### Table of Young's modulus, volume per atom and transverse speed of sound for crystals that contain selenium

Using the unnamed code with PBEsol, I obtained Young's modulus, volume per atom and transverse speed of sound for 12 crystals that contain selenium. These are listed in the table.

| crystal | Young's modulus (GPa) | volume per atom (Å³) | transverse speed of sound (km/s) |
|---|---|---|---|
| Ru4Te5Se3 (R3) | 216.7 | 20.0 | 3.14 |
| NiSe2 (Pa-3) | 128.0 | 16.5 | 2.60 |
| ZrHfSe4 (P2_1/m) | 86.2 | 22.4 | 2.14 |
| CuPSe (Pnma) | 75.2 | 18.9 | 2.35 |
| Pd3PtSe8 (R-3) | 71.3 | 19.3 | 1.78 |
| Cd2TeSe (R-3m) | 66.7 | 24.6 | 1.86 |
| ZnHg3Te2SeS (Cm) | 43.4 | 28.8 | 1.47 |
| CuSeCN (P6_3mc) | 41.0 | 19.1 | 2.03 |
| TlAgSe (Pnma) | 39.4 | 23.4 | 1.24 |
| Cd5Te4Se (R3m) | 38.5 | 32.9 | 1.57 |
| HgSe (wurtzite) | 38.4 | 28.9 | 1.32 |
| Bi2SeS2 (Pnma) | 36.9 | 25.3 | 1.37 |

I find the highest Young's modulus for Ru4Te5Se3 (216.7 GPa) and the lowest for Bi2SeS2 (36.9 GPa). Sorting by Young's modulus shows a tendency: the crystals with a higher Young's modulus mostly have a higher transverse speed of sound.

Pd3PtSe8 and CuSeCN are an exception. Pd3PtSe8 has the higher Young's modulus (71.3 GPa against 41.0 GPa). Yet its transverse speed of sound is lower, at 1.78 km/s against 2.03 km/s. I record a further deviation for TlAgSe relative to Bi2SeS2: the Young's modulus of TlAgSe (39.4 GPa) is higher than that of Bi2SeS2 (36.9 GPa), whereas the transverse speed of sound of TlAgSe (1.24 km/s) is lower than that of Bi2SeS2 (1.37 km/s).